The table below lists the minimum direct gap, electron affinity and ionisation energy of 8 films with (11-20) faces that contain phosphorus, calculated with PW91 in GPAW. The crystal structures were relaxed beforehand with PBE, a different method from the one used for these calculations.

```
crystal             crystal structure                   film  minimum direct gap (eV)  electron affinity (eV)  ionisation energy (eV)
Ga2SbP(11-20)                    P3m1                  6.2 Å                    0.868                   4.654                    5.07
Cd2Si2As3P(11-20)                   –  8 Å, P at the surface                    0.543                   4.548                    4.94
GaAlP2(11-20)                    P3m1                  5.8 Å                    1.318                   4.450                    5.69
Al4Ga6Sb5P5(11-20)                  –  9 Å, P at the surface                    0.640                   4.394                    4.93
AlIn2AsP2(11-20)                 P3m1                 10.4 Å                    1.277                   4.074                    5.22
In2AsP(11-20)                     R3m                  4.3 Å                    1.663                   3.637                    5.30
Ga2PN(11-20)                     P3m1                  3.6 Å                    2.293                   3.101                    5.39
K4ZnP2(11-20)                    R-3m                 14.2 Å                    0.457                   2.337                    2.79
```

If you compare the ionisation energy and the minimum direct gap column, you will see that a higher ionisation energy mostly goes with a larger minimum direct gap. One exception is Cd2Si2As3P(11-20), whose ionisation energy of 4.94 eV is higher than the 4.93 eV of Al4Ga6Sb5P5(11-20), whilst its minimum direct gap, 0.543 eV, is smaller than 0.640 eV. With 5.69 eV, the ionisation energy of GaAlP2(11-20) is the highest in this table. The ionisation energy of K4ZnP2(11-20), 2.79 eV, is the lowest.